### Volume per atom, shear modulus and bulk modulus of crystals that contain oxygen

The following table covers 11 crystals that contain oxygen and gives their volume per atom, shear modulus and bulk modulus as calculated with SevenNet-l3i5+D3(BJ) in SevenNet.

```json
[
  {"crystal": "SnSiO4", "structure": "C2", "volume per atom (Å³)": 17.4, "shear modulus (GPa)": 11.86, "bulk modulus (GPa)": 19.25},
  {"crystal": "Al2CO", "structure": "Ima2", "volume per atom (Å³)": 11.3, "shear modulus (GPa)": 73.88, "bulk modulus (GPa)": 173.63},
  {"crystal": "ScGa2InO6", "structure": "R3", "volume per atom (Å³)": 11.0, "shear modulus (GPa)": 69.55, "bulk modulus (GPa)": 167.06},
  {"crystal": "BaCaSn2O6", "structure": "P4/mmm", "volume per atom (Å³)": 13.8, "shear modulus (GPa)": 84.78, "bulk modulus (GPa)": 148.42},
  {"crystal": "GdYSc2O6", "structure": "Pmn2_1", "volume per atom (Å³)": 12.4, "shear modulus (GPa)": 75.81, "bulk modulus (GPa)": 164.62},
  {"crystal": "Zn3AlGaO6", "structure": "R3m", "volume per atom (Å³)": 11.0, "shear modulus (GPa)": 49.39, "bulk modulus (GPa)": 165.14},
  {"crystal": "Mg2AlGa3O8", "structure": "R-3m", "volume per atom (Å³)": 10.3, "shear modulus (GPa)": 76.46, "bulk modulus (GPa)": 173.12},
  {"crystal": "Si2GeSnO8", "structure": "P2/m", "volume per atom (Å³)": 9.3, "shear modulus (GPa)": 142.22, "bulk modulus (GPa)": 237.79},
  {"crystal": "CdGeO3", "structure": "R-3c", "volume per atom (Å³)": 10.6, "shear modulus (GPa)": 64.50, "bulk modulus (GPa)": 192.39},
  {"crystal": "BaZrO3", "structure": "I4/mcm", "volume per atom (Å³)": 15.1, "shear modulus (GPa)": 67.77, "bulk modulus (GPa)": 147.43},
  {"crystal": "CdPdO3", "structure": "Cc", "volume per atom (Å³)": 13.6, "shear modulus (GPa)": 17.14, "bulk modulus (GPa)": 91.78}
]
```

In general, where the volume per atom is larger, the bulk modulus is lower. Compare Al2CO and ScGa2InO6. The volume per atom of Al2CO is larger, 11.3 Å³ against 11.0 Å³, yet its bulk modulus of 173.63 GPa is higher than the 167.06 GPa of ScGa2InO6. At 17.4 Å³, the volume per atom of SnSiO4 is the largest in the set. Si2GeSnO8 has the smallest, 9.3 Å³. Crystals that contain gallium, 3 in all, average 10.8 Å³ in volume per atom, against 12.9 Å³ for the remainder.